Computed surface energy and density of states near the Fermi level of selected films with (001) faces

The table lists the surface energy and density of states near the Fermi level of 6 films with (001) faces. All values were calculated with PBE in GPAW 26.7.0.

\begin{tabular}{lrrrr}
\hline
crystal & crystal structure & film & surface energy (J/m²) & DOS within 0.2 eV of the Fermi level (states/eV per atom) \\
\hline
MnFeO2(001) & I4\_1/amd & 6.7 Å & 0.428 & 0.61 \\
VC(001) & rock salt & 14.6 Å & 1.191 & 0.60 \\
TiAl4(001) & C2/m & 10.2 Å & 1.255 & 0.64 \\
Ni2Cu3(001) & Immm & 6.3 Å & 2.308 & 1.22 \\
Ta(001) & bcc & 10.0 Å & 2.495 & 0.86 \\
WMo6(001) & C2/m & 5.2 Å & 3.132 & 1.25 \\
\hline
\end{tabular}

Crystals with a higher surface energy mostly have a higher density of states near the Fermi level as well. VC(001) does not fit this pattern when set beside MnFeO2(001). Its surface energy is higher, 1.191 J/m² against 0.428 J/m². Its density of states near the Fermi level is lower, 0.60 states/eV per atom against 0.61 states/eV per atom. Sorted by surface energy, the table starts with MnFeO2(001) at 0.428 J/m². It ends with WMo6(001) at 3.132 J/m².